**Calculated density of states near the Fermi level and mean nearest-neighbour distance of films with (110) faces that contain niobium**

The following table gives the density of states near the Fermi level and mean nearest-neighbour distance of 9 films with (110) faces that contain niobium, as calculated in GPAW 26.7.0 with PBE.

```
crystal       crystal structure                     film  DOS within 0.2 eV of the Fermi level (states/eV per atom)  mean nearest-neighbour distance (Å)
Nb3Ag2(110)                   –  12 Å, Ag at the surface                                                      0.979                                 2.84
Ta2Nb3(110)                   –  12 Å, Ta at the surface                                                      1.570                                 2.80
Nb(110)                       –  12 Å, Nb at the surface                                                      1.429                                 2.79
NbMo(110)             CsCl type                    6.8 Å                                                      1.179                                 2.75
Nb3Fe2(110)                   –  12 Å, Fe at the surface                                                      1.435                                 2.59
TaNbV3(110)                   –   8 Å, Nb at the surface                                                      1.359                                 2.54
NbAlRu2(110)            Heusler                    4.4 Å                                                      0.841                                 2.53
TaNbC2(110)              P4/mmm                    4.5 Å                                                      0.403                                 2.15
Nb2V3B5(110)                  –   8 Å, Nb at the surface                                                      0.564                                 2.14
```

The density of states near the Fermi level ranges from 0.403 states/eV per atom for TaNbC2(110) to 1.570 states/eV per atom for Ta2Nb3(110). The density of states near the Fermi level and the mean nearest-neighbour distance mostly move in the same direction. A crystal with a higher density of states near the Fermi level usually also has a larger mean nearest-neighbour distance. Comparing Nb3Fe2(110) with Nb3Ag2(110) shows an exception. The density of states near the Fermi level of Nb3Fe2(110) is higher (1.435 states/eV per atom against 0.979 states/eV per atom), while its mean nearest-neighbour distance is smaller (2.59 Å against 2.84 Å).